A table of minimum optical phonon frequency and elastic constant C44 for crystals that contain silicon

We used SevenNet with SevenNet-l3i5 to calculate the minimum optical phonon frequency and elastic constant C44 of 20 crystals that contain silicon. The table shows what came out.

```json
[
  {"crystal": "Ru4Si3Ge (R3)", "min. optical phonon at Γ (cm⁻¹)": 109.86, "C44 (GPa)": 47.98},
  {"crystal": "Ru8Si7Ge (R3)", "min. optical phonon at Γ (cm⁻¹)": 80.36, "C44 (GPa)": 48.61},
  {"crystal": "Si3N4 (P6_3/m)", "min. optical phonon at Γ (cm⁻¹)": 161.89, "C44 (GPa)": 97.89},
  {"crystal": "CoPtSi2Ge2 (R-3m)", "min. optical phonon at Γ (cm⁻¹)": 63.09, "C44 (GPa)": 18.26},
  {"crystal": "MgNi4Si (P-6m2)", "min. optical phonon at Γ (cm⁻¹)": -55.96, "C44 (GPa)": 19.73},
  {"crystal": "PdPtSi (P6_3/mmc)", "min. optical phonon at Γ (cm⁻¹)": -151.74, "C44 (GPa)": 17.91},
  {"crystal": "TiSiPb2O6 (P4/mmm)", "min. optical phonon at Γ (cm⁻¹)": -282.22, "C44 (GPa)": 115.46},
  {"crystal": "Zr3Si5C8 (P3m1)", "min. optical phonon at Γ (cm⁻¹)": 15.82, "C44 (GPa)": 0.48},
  {"crystal": "CoRuSi2Sb2 (R3m)", "min. optical phonon at Γ (cm⁻¹)": 75.69, "C44 (GPa)": 34.12},
  {"crystal": "Si3GeSn2 (P3m1)", "min. optical phonon at Γ (cm⁻¹)": 48.92, "C44 (GPa)": 25.72},
  {"crystal": "CoIr2Si6 (P-3m1)", "min. optical phonon at Γ (cm⁻¹)": 43.22, "C44 (GPa)": 25.41},
  {"crystal": "Cu2SiO4 (I4_1/amd)", "min. optical phonon at Γ (cm⁻¹)": 85.90, "C44 (GPa)": 32.84},
  {"crystal": "ZnCuSi2O6 (R3)", "min. optical phonon at Γ (cm⁻¹)": 130.03, "C44 (GPa)": 6.28},
  {"crystal": "MgSiN2 (I-42d)", "min. optical phonon at Γ (cm⁻¹)": 291.16, "C44 (GPa)": 164.48},
  {"crystal": "Si7GeC8 (R3m)", "min. optical phonon at Γ (cm⁻¹)": 81.88, "C44 (GPa)": 107.10},
  {"crystal": "CoNi4Si10 (I4/mmm)", "min. optical phonon at Γ (cm⁻¹)": 62.45, "C44 (GPa)": 32.14},
  {"crystal": "SiCO4 (F-43m)", "min. optical phonon at Γ (cm⁻¹)": -195.44, "C44 (GPa)": 106.41},
  {"crystal": "Ta3Mo3Si2C4 (P-3m1)", "min. optical phonon at Γ (cm⁻¹)": 16.62, "C44 (GPa)": 102.54},
  {"crystal": "SrZrNi4Si4 (P4mm)", "min. optical phonon at Γ (cm⁻¹)": 85.06, "C44 (GPa)": 47.83},
  {"crystal": "Co2Ni2RuSi10 (R3m)", "min. optical phonon at Γ (cm⁻¹)": 50.61, "C44 (GPa)": 34.83}
]
```

Looking at the elastic constant C44, the two ends are MgSiN2 (164.48 GPa) and Zr3Si5C8 (0.48 GPa). The elastic constant C44 and the minimum optical phonon frequency do not seem to be connected in any clear way here. Si7GeC8 and SiCO4 have nearly the same elastic constant C44 (107.10 GPa and 106.41 GPa), but their minimum optical phonon frequencies are clearly different (81.88 cm⁻¹ and -195.44 cm⁻¹). If a frequency in the phonon table is below zero, it should be read as imaginary. This means the structure in this form is not stable.